Calculated density of states near the Fermi level and work function of films with (001) faces

For 7 films with (001) faces, the table gives the density of states near the Fermi level and work function as calculated with AM05 in Quantum ESPRESSO. Relaxation of the crystal structures had been done with PBE before the present calculations.

```json
[
  {"crystal": "Ir(001)", "crystal structure": "fcc", "film": "5.8 Å", "DOS within 0.2 eV of the Fermi level (states/eV per atom)": 1.24, "work function (eV)": 5.4},
  {"crystal": "InTe(001)", "crystal structure": "–", "film": "9 Å, In at the surface", "DOS within 0.2 eV of the Fermi level (states/eV per atom)": 0.42, "work function (eV)": 4.6},
  {"crystal": "LiNiH2(001)", "crystal structure": "–", "film": "7 Å, Li at the surface", "DOS within 0.2 eV of the Fermi level (states/eV per atom)": 0.29, "work function (eV)": 2.8},
  {"crystal": "ZrGe(001)", "crystal structure": "Pnma", "film": "10.8 Å", "DOS within 0.2 eV of the Fermi level (states/eV per atom)": 0.52, "work function (eV)": 3.8},
  {"crystal": "InCd2Te3(001)", "crystal structure": "–", "film": "9 Å, Cd at the surface", "DOS within 0.2 eV of the Fermi level (states/eV per atom)": 0.39, "work function (eV)": 4.5},
  {"crystal": "VNiH2(001)", "crystal structure": "–", "film": "7 Å, V at the surface", "DOS within 0.2 eV of the Fermi level (states/eV per atom)": 0.69, "work function (eV)": 4.1},
  {"crystal": "CoNiH2(001)", "crystal structure": "–", "film": "7 Å, Co at the surface", "DOS within 0.2 eV of the Fermi level (states/eV per atom)": 0.95, "work function (eV)": 4.8}
]
```

The work function and the density of states near the Fermi level mostly rise together: crystals with a larger work function usually show a higher density of states near the Fermi level. Compare InTe(001) and VNiH2(001): the first has the larger work function, 4.6 eV against 4.1 eV, but its density of states near the Fermi level is lower, 0.42 states/eV per atom against 0.69 states/eV per atom. The comparison of InCd2Te3(001) with ZrGe(001) gives one more exception. The work function is larger for InCd2Te3(001) (4.5 eV) than for ZrGe(001) (3.8 eV), whereas InCd2Te3(001)'s density of states near the Fermi level of 0.39 states/eV per atom is lower than the 0.52 states/eV per atom found for ZrGe(001). The work function ranges from 2.8 eV for LiNiH2(001) to 5.4 eV for Ir(001).